Table: minimum direct gap, electron affinity and ionisation energy of films with (110) faces

Below are 9 films with (110) faces. For each one, the table gives minimum direct gap, electron affinity and ionisation energy. The values come from HSE06@PBE calculations in GPAW. The atomic positions and cells were first relaxed with PBEsol.

| crystal | crystal structure | film | minimum direct gap (eV) | electron affinity (eV) | ionisation energy (eV) |
|---|---|---|---|---|---|
| RbCl(110) | CsCl type | 16.5 Å | 5.575 | 0.913 | 6.489 |
| BaO(110) | rock salt | 5.9 Å | 2.297 | 1.363 | 3.660 |
| RbAuO(110) | I4/mmm | 7.0 Å | 2.913 | 1.461 | 4.358 |
| CsBrF(110) | I4/mmm | 12.1 Å | 3.930 | 2.697 | 6.599 |
| HfSiO4(110) | I4_1/amd | 11.6 Å | 6.390 | 2.802 | 9.191 |
| In5Sb2P3(110) | – | 10 Å, Sb at the surface | 1.073 | 3.734 | 4.545 |
| AgCl(110) | rock salt | 9.6 Å | 2.493 | 4.200 | 6.594 |
| GeO2(110) | C222_1 | 4.4 Å | 5.459 | 4.309 | 9.658 |
| BeSnP2(110) | I-42d | 5.7 Å | 1.009 | 5.087 | 5.684 |

HfSiO4(110) has the largest minimum direct gap, at 6.390 eV. BeSnP2(110) has the smallest, at 1.009 eV. Ionisation energy and minimum direct gap tend to go together. Where the ionisation energy is higher, the minimum direct gap is usually larger too. Compare CsBrF(110) with RbCl(110). CsBrF(110) has the higher ionisation energy: 6.599 eV against 6.489 eV. Its minimum direct gap is smaller, though: 3.930 eV against 5.575 eV.